### Ionisation energy, electron affinity and minimum direct gap for single layers that contain sulfur

The table below lists the ionisation energy, electron affinity and minimum direct gap of 7 single layers that contain sulfur, all calculated with PBE in GPAW.

```
crystal        ionisation energy (eV)  electron affinity (eV)  minimum direct gap (eV)
Y2S3                             7.14                    4.55                     2.92
SiSn2S6                          6.62                    5.34                     1.44
ScBiS3                           6.54                    4.41                     2.13
BiAsS3                           6.17                    5.16                     1.16
BiPS3                            5.95                    5.31                     0.76
Hf4Se7S                          5.63                    4.98                     0.69
Bi2As2TeSe3S2                    5.44                    5.12                     0.64
```

The largest minimum direct gap in the table is that of Y2S3, at 2.92 eV. At the other end stands Bi2As2TeSe3S2, with 0.64 eV. Crystals with a larger minimum direct gap mostly have a higher ionisation energy as well. Check ScBiS3 and SiSn2S6 for yourself. ScBiS3 has the larger minimum direct gap (2.13 eV, against 1.44 eV for SiSn2S6), yet its ionisation energy (6.54 eV) is lower than that of SiSn2S6 (6.62 eV).